For 11 films with (010) faces, the electron affinity and minimum direct gap given below were obtained from vdW-DF-C09 calculations carried out in SIESTA 5.4.2. The calculations were performed on structures relaxed beforehand with PBEsol.

```
crystal	crystal structure	film	electron affinity (eV)	minimum direct gap (eV)
GaIn2As3(010)	Cc	12.6 Å	4.2	0.75
TaNbO5(010)	Cm	9.6 Å	4.1	2.06
Li3Al2GaO6(010)	C2/m	4.3 Å	3.1	2.40
KCSN(010)	Pbcm	13.1 Å	1.7	4.17
Bi4PClO4(010)	C2/m	7.7 Å	3.5	1.00
Li4TaAlO6(010)	Amm2	15.5 Å	2.0	3.41
AlB3PN3(010)	Cm	5.6 Å	3.7	1.68
AlInCu2O4(010)	C2/m	6.1 Å	4.4	0.54
LiHC2O2(010)	P-1	4.7 Å	3.3	2.94
GaIn2AsP2(010)	Imm2	6.1 Å	4.4	0.90
V2CdO6(010)	C2/m	7.1 Å	4.7	2.36
```

The electron affinity ranges from 1.7 eV for KCSN(010) to 4.7 eV for V2CdO6(010). A larger minimum direct gap is, for most entries, accompanied by a smaller electron affinity.

One exception concerns V2CdO6(010) and GaIn2As3(010). The minimum direct gap is larger for V2CdO6(010) (2.36 eV) than for GaIn2As3(010) (0.75 eV), whereas the electron affinity is larger for V2CdO6(010) (4.7 eV) than for GaIn2As3(010) (4.2 eV). The comparison of TaNbO5(010) with Bi4PClO4(010) also departs from the trend. Although the minimum direct gap of TaNbO5(010) is larger (2.06 eV compared with 1.00 eV), its electron affinity of 4.1 eV is larger than the 3.5 eV found for Bi4PClO4(010). Li3Al2GaO6(010) and V2CdO6(010) have nearly the same minimum direct gap (2.40 eV and 2.36 eV) but clearly different electron affinities (3.1 eV and 4.7 eV). The mean electron affinity is 4.3 eV for the 3 crystals that contain indium and 3.3 eV for all other crystals in the table.